Calculations with r2SCAN in the unnamed plane-wave code supplied the net spin moments per atom for the 10 crystals of space group Cmmm listed here. Before these calculations, the structures were relaxed with a different method, PBEsol. The mean atomic mass in the table is not a result of the calculations. It follows directly from the chemical formula.

```
crystal	mean atomic mass (u)	net moment per atom (μB)
Fe2SeO	51.7	0.000
NbRuO4	43.0	0.000
VAsBr	68.6	0.094
TaRuO4	57.7	0.165
Hf3VN4	80.3	0.221
SrYCoO4	42.8	0.283
VNF	28.0	0.333
MnCuF4	32.4	0.667
CoNiPd2	82.6	0.896
Y2AlGaCo8	62.2	0.992
```

The 3 crystals that contain cobalt have a mean net spin moment per atom of 0.724 μB, the others one of 0.211 μB. The mean atomic mass does not appear to follow the net spin moment per atom in any recognisable way here.